## Computed maximum shift of a host atom, defect formation energy and maximum atomic spin moment of hydrogen interstitials

The table lists the maximum shift of a host atom, defect formation energy and maximum atomic spin moment of 13 hydrogen interstitials, calculated with PBEsol in VASP.

```
crystal,crystal structure,defect,max. shift of a host atom (Å),defect formation energy (eV),max. spin moment of an atom (μB)
ZnSe,I-4m2,"H interstitial, +1.2% biaxial strain in the (001) plane, cell of 33 atoms",0.587,2.102,0.21
ScAsO4,I4_1/amd,"H interstitial, cell of 37 atoms",0.571,0.993,0.23
NaCoO2,R-3m,"H interstitial, cell of 29 atoms",0.356,1.487,0.82
GeNi2O4,spinel,"H interstitial, cell of 29 atoms",0.270,0.988,1.50
W3MoO12,P4,"H interstitial, cell of 33 atoms",0.164,2.304,0.35
LaYH2O4,Pm,"H interstitial, cell of 33 atoms",0.150,2.123,0.25
NiP2O6,P-31m,"H interstitial, cell of 28 atoms",0.126,0.700,1.46
AlHO2,Pmn2_1,"H interstitial, cell of 33 atoms",0.113,3.904,0.35
AlN,P6_3/mmc,"H interstitial, cell of 49 atoms",0.087,2.887,0.22
FeAs2,Pnnm,"H interstitial, cell of 25 atoms",0.084,0.557,0.31
AlF3,R-3c,"H interstitial, cell of 33 atoms",0.080,2.688,0.38
MnB2,P6/mmm,"H interstitial, cell of 25 atoms",0.078,1.989,2.16
NiCu,R-3m,"H interstitial, cell of 33 atoms",0.045,-0.177,0.01
```

Of the crystals listed, the H interstitial in ZnSe had the largest maximum shift of a host atom (0.587 Å) and the H interstitial in NiCu the smallest (0.045 Å). Within this set of crystals, the maximum atomic spin moment showed no clear dependence on the maximum shift of a host atom. Only neutral defects were considered, with energies referenced to atoms exchanged with the pure elements.